## Computed formation energy, net spin moment per atom and density for crystals that contain cobalt

The entries in the table are the formation energy, net spin moment per atom and density of 7 crystals that contain cobalt, computed with PBE in the unnamed plane-wave code. The column with the mean atomic mass is taken from the formula of each crystal rather than computed.

```
crystal        structure  formation energy (eV/atom)  net moment per atom (μB)  density (g/cm³)  mean atomic mass (u)
Mn2Fe2CoNiPt2       C2/m                       -0.02                      1.93            11.45                  91.2
TiAl2CoPt2          Amm2                       -0.74                      0.02            10.67                  91.8
NbCo8Mo3           P-4m2                       -0.02                      0.46             9.62                  71.0
Co3RuSiGe             Pm                       -0.24                      0.13             8.85                  63.1
Mn3Zn2Co6Sb        P-3m1                       -0.04                      1.06             8.75                  64.2
Nb3AlCo8             R3m                       -0.20                      0.18             8.62                  64.8
TiNbCo4            F-43m                       -0.24                      0.22             8.36                  62.8
```

There is a general tendency in the table for the net spin moment per atom to be larger when the formation energy is higher. NbCo8Mo3 and Mn3Zn2Co6Sb go against this trend. NbCo8Mo3 has the higher formation energy of the two (-0.02 eV/atom against -0.04 eV/atom), yet its net spin moment per atom, 0.46 μB, is smaller than that of Mn3Zn2Co6Sb, 1.06 μB.